Table of minimum direct gap, ionisation energy and electron affinity for single layers

The table lists the minimum direct gap, ionisation energy and electron affinity of 7 single layers, as calculated with PBEsol in SIESTA 5.4.2. Prior to these calculations, the structures had been relaxed with PBE.

```
crystal      minimum direct gap (eV)  ionisation energy (eV)  electron affinity (eV)
ZrHf3Te4Se4                     0.17                   4.841                    4.82
Sc4Te3Se3                       0.71                   5.612                    4.90
PtSnS4                          1.69                   6.126                    4.91
Sc4Se3S3                        1.54                   6.580                    5.04
Zr2Se3S                         0.58                   5.776                    5.27
Sn2Se3S                         0.91                   6.128                    5.35
ZrSnS4                          0.73                   6.538                    6.36
```

- Where the electron affinity is larger, the ionisation energy is usually higher too.
- Sn2Se3S does not follow this tendency. Compared with Sc4Se3S3, it has the larger electron affinity (5.35 eV against 5.04 eV), but the lower ionisation energy (6.128 eV against 6.580 eV).
- The mean electron affinity is 5.54 eV for the 3 crystals that contain tin and 5.01 eV for all others in the table.
- Among the crystals listed, the electron affinity is largest for ZrSnS4 at 6.36 eV and smallest for ZrHf3Te4Se4 at 4.82 eV.